### Elastic constant C11, elastic constant C12, formation energy and elastic constant C13 of crystals that contain copper

For 10 crystals that contain copper, the elastic constant C11, elastic constant C12, formation energy and elastic constant C13 were calculated with SevenNet-0 in SevenNet and are given in the table.

| crystal | structure | C11 (GPa) | C12 (GPa) | formation energy (eV/atom) | C13 (GPa) |
|---|---|---|---|---|---|
| CaCu2Se2 | P-3m1 | 89 | 48 | -0.8412 | 43.37 |
| Mg2GaCuS4 | I-42m | 82 | 51 | -0.9813 | 51.39 |
| ScCuF4 | R-3m | 120 | 73 | -2.7676 | 47.56 |
| GaInCu2O4 | P-3m1 | 166 | 94 | -1.2214 | 107.64 |
| Fe2Co5Cu3 | P3m1 | 179 | 100 | 0.0659 | 65.77 |
| CuSbC2O6 | R-3 | 116 | 116 | -1.1473 | 62.35 |
| Al2CuPt | P4/mmm | 196 | 119 | -0.6219 | 126.55 |
| TaCu2Rh | P4/mmm | 199 | 155 | -0.0832 | 122.61 |
| Cu2Pt3 | P-3m1 | 186 | 182 | 0.0924 | 132.96 |
| CoCuMo2 | P4/mmm | 312 | 277 | 0.0847 | 302.83 |

Cu2Pt3 has the highest formation energy of the table, 0.0924 eV/atom, and ScCuF4 the lowest, -2.7676 eV/atom. Crystals with a higher elastic constant C13 tend to have a higher formation energy as well. An exception is GaInCu2O4: its elastic constant C13 is higher than that of CaCu2Se2 (107.64 GPa against 43.37 GPa), yet its formation energy is lower (-1.2214 eV/atom against -0.8412 eV/atom). Al2CuPt and Fe2Co5Cu3 also run counter to the tendency, since for Al2CuPt a higher elastic constant C13 (126.55 GPa vs. 65.77 GPa for Fe2Co5Cu3) is accompanied by a lower formation energy (-0.6219 eV/atom vs. 0.0659 eV/atom for Fe2Co5Cu3).